# Formation energy and Fermi velocity for a set of crystals of space group Imm2

Below are formation energy and Fermi velocity of 18 crystals of space group Imm2. They come from PBEsol calculations run in VASP.

| crystal | formation energy (eV/atom) | mean Fermi velocity (×10⁵ m/s) |
|---|---|---|
| InSb | −0.0162 | 12.193 |
| InCuAg | 0.0294 | 11.963 |
| TaNbMo2 | −0.1483 | 6.525 |
| NiPtW | −0.2555 | 4.578 |
| Al3Co | −0.2370 | 4.542 |
| Ta2GeTe | −0.1452 | 3.779 |
| PtIr3 | 0.1482 | 3.524 |
| Hf2SiC | −0.3715 | 3.344 |
| Nb2SiS | −0.8256 | 3.216 |
| HfMoAs2 | −0.6692 | 3.190 |
| V2SeS | −0.7790 | 3.141 |
| NbVN2 | −1.3411 | 2.659 |
| CoAg3 | 0.3284 | 2.631 |
| HfTi3 | 0.0339 | 2.612 |
| Mn3Pd | 0.1274 | 2.521 |
| FeCoNi | 0.0163 | 2.451 |
| NiCuRu | 0.2396 | 2.071 |
| HfVN2 | −1.3922 | 2.024 |

The highest Fermi velocity belongs to InSb. The lowest belongs to HfVN2. No clear pattern links the formation energy to the Fermi velocity in this set.